## Films with (11-20) faces that contain nitrogen: electron affinity, band gap and ionisation energy

Calculations with RPBE in SIESTA gave the electron affinity, band gap and ionisation energy of 8 films with (11-20) faces that contain nitrogen shown in the table. Input structures: relaxed with PBEsol.

```
crystal           crystal structure   film  electron affinity (eV)  band gap (eV)  ionisation energy (eV)
Al5AsP2N2(11-20)                R3m  3.6 Å                     3.4            1.8                     5.2
In4AsP2N(11-20)                 R3m  4.0 Å                     3.4            1.8                     5.2
ZnSiN2(11-20)                  R-3m  5.6 Å                     3.5            1.4                     4.9
Y2AlInN4(11-20)                P3m1  5.4 Å                     2.4            1.0                     3.4
MgGeN2(11-20)                  P3m1  9.6 Å                     3.6            0.8                     4.4
GaInN2(11-20)                  P3m1  5.0 Å                     4.2            0.7                     4.9
ZnSnN2(11-20)                  P3m1  5.1 Å                     4.7            0.3                     5.0
ScGaInN3(11-20)                P3m1  9.5 Å                     3.9            0.2                     4.1
```

The largest value of electron affinity belongs to ZnSnN2(11-20) (4.7 eV), the smallest to Y2AlInN4(11-20) (2.4 eV). Crystals with a larger band gap tend to have a smaller electron affinity. One exception: band gap is 1.8 eV for Al5AsP2N2(11-20) and 1.0 eV for Y2AlInN4(11-20), while electron affinity is 3.4 eV for Al5AsP2N2(11-20) and 2.4 eV for Y2AlInN4(11-20), so the electron affinity of Al5AsP2N2(11-20) is larger despite its larger band gap.